This report covers 13 crystals of space group P-3m1. Their bulk modulus, Young's modulus, mean nearest-neighbour distance and Debye temperature were obtained from PBE calculations carried out with the unnamed code.

```
crystal       bulk modulus (GPa)  Young's modulus (GPa)  mean nearest-neighbour distance (Å)  elastic Debye temperature (K)
YScAl2O6                  181.87                 233.59                                1.937                          690.2
SnPb2S3                    52.88                  77.03                                2.967                          239.4
HfMoN2                    284.73                 466.14                                2.230                          604.9
CsScMo2O8                  23.15                  37.21                                1.932                          256.4
BaSr2Ti3O9                167.77                 264.95                                2.141                          638.1
YAlInN3                   176.44                 213.63                                2.262                          525.9
YIn2N3                    156.11                 213.18                                2.386                          469.1
AuPtSn2                    94.08                  69.87                                2.786                          175.5
HfMoCN                    265.44                 356.62                                2.241                          527.3
CuPtSn2                    94.77                  87.47                                2.704                          219.2
CdPb2Te2Se                 43.91                  45.99                                3.092                          159.8
Ti3Ta3Cu2Ru4              208.21                 182.39                                2.684                          333.2
AgPtSn2                    78.61                  62.45                                2.786                          179.8
```

There is a tendency in the table: a higher Debye temperature mostly comes with a higher Young's modulus. Compare CsScMo2O8 with AuPtSn2. Although CsScMo2O8 has a higher Debye temperature (256.4 K versus 175.5 K), its Young's modulus is lower (37.21 GPa versus 69.87 GPa). A clear example of a group trend is CuPtSn2 219.2 K, AgPtSn2 179.8 K, AuPtSn2 175.5 K: one element moves down its group, and with each step the Debye temperature goes down.